The table holds calculated mean nearest-neighbour distance, formation energy and minimum direct gap for 8 crystals that contain selenium. All runs used vdW-DF3-opt2 in Quantum ESPRESSO 7.5.

```
crystal,mean nearest-neighbour distance (Å),formation energy (eV/atom),minimum direct gap (eV)
Pb3Te2Se (P-3m1),3.17,-0.4487,0.6
GeBi2Se4 (R3m),2.83,-0.3117,0.4
Ge3Te2Se (P3m1),2.79,-0.1565,0.6
MgSc2Se4 (R-3m),2.55,-1.3731,1.9
LiInSeS (I2_12_12_1),2.47,-0.9551,1.8
Zn2AlAgSe4 (I-42m),2.44,-0.6653,1.0
MgAl2Se4 (R-3m),2.41,-0.9823,1.0
LiGaSeS (I2_12_12_1),2.36,-1.0153,2.4
```

For formation energy, the range runs from -1.3731 eV/atom for MgSc2Se4 up to -0.1565 eV/atom for Ge3Te2Se. On the whole, a larger minimum direct gap mostly comes with a lower formation energy here. Compare Ge3Te2Se with GeBi2Se4: Ge3Te2Se has the larger minimum direct gap (0.6 eV versus 0.4 eV), but a formation energy (-0.1565 eV/atom) that is higher than that of GeBi2Se4 (-0.3117 eV/atom).